The maximum zone-centre phonon frequency without LO shift and effective electron mass of 19 crystals of space group I-4 were calculated with PBEsol in the unnamed plane-wave code and are gathered in the table that follows.

```
crystal     max. phonon at Γ, no LO shift (cm⁻¹)  electron mass (mₑ)
Hf2NbAlO8                                 796.56               1.440
HfSnS4                                    374.63               0.607
MgBeGe2As4                                483.39               0.193
LiH2N                                    3398.34               0.548
Na2CuPS4                                  508.07               0.309
LiIn2AgS4                                 361.21               0.182
GaAgSnS4                                  345.64               0.203
MgGa2GeN4                                 694.91               0.186
LiIn2AgSe4                                333.56               0.106
Cu2GePbS4                                 343.32               0.432
GaInHgTe4                                 210.55               0.059
AlGaCdSe4                                 366.03               0.153
LiIn2AgTe4                                325.27               0.099
Al4SeC2S                                  754.99               0.309
CuAg2PS4                                  467.01               0.187
Be2SiSnP4                                 619.99               0.319
LiGeBO4                                   922.13               0.589
ZrHfGeSnO8                                737.63               0.491
SiPbO4                                    886.28               0.780
```

Crystals with a higher maximum zone-centre phonon frequency without LO shift tend to have a larger effective electron mass as well, though the trend is not strict. Not every pair follows it, however. For MgGa2GeN4 the maximum zone-centre phonon frequency without LO shift is 694.91 cm⁻¹ and for Cu2GePbS4 it is 343.32 cm⁻¹, so MgGa2GeN4 has the higher maximum zone-centre phonon frequency without LO shift, but its effective electron mass of 0.186 mₑ is smaller than the 0.432 mₑ found for Cu2GePbS4. The 4 crystals that contain oxygen have a mean effective electron mass of 0.825 mₑ, while the remaining ones average 0.259 mₑ.